This file covers 13 crystals that contain oxygen. Their mean nearest-neighbour distance and shear modulus are results of calculations with PBE in the unnamed plane-wave code, not measured values.

| crystal | mean nearest-neighbour distance (Å) | shear modulus (GPa) |
|---|---|---|
| Ba2ZrTiO6 (Amm2) | 2.13 | 78 |
| BaZrO3 (cubic perovskite) | 2.29 | 92 |
| ZrSiGe2O8 (Pmmm) | 1.90 | 111 |
| NbSbO4 (Pnna) | 1.95 | 22 |
| LuAl2GaO6 (R3) | 1.94 | 85 |
| ZrHfGe2O8 (I-4) | 1.85 | 87 |
| AgReO4 (I4_1/a) | 1.88 | 5 |
| TaSeO (Cmmm) | 2.24 | 74 |
| ZnCdGeO4 (Pmma) | 1.97 | 55 |
| Zn2NiO3 (P-3m1) | 2.14 | 63 |
| Al3InO6 (R-3) | 1.91 | 101 |
| SnSiO4 (Cmmm) | 1.85 | 122 |
| Na3WMo2O6 (C2/m) | 2.17 | 90 |

Of the crystals listed, SnSiO4 has the highest shear modulus (122 GPa) and AgReO4 the lowest (5 GPa). Within the present data, the shear modulus gives little indication of the mean nearest-neighbour distance.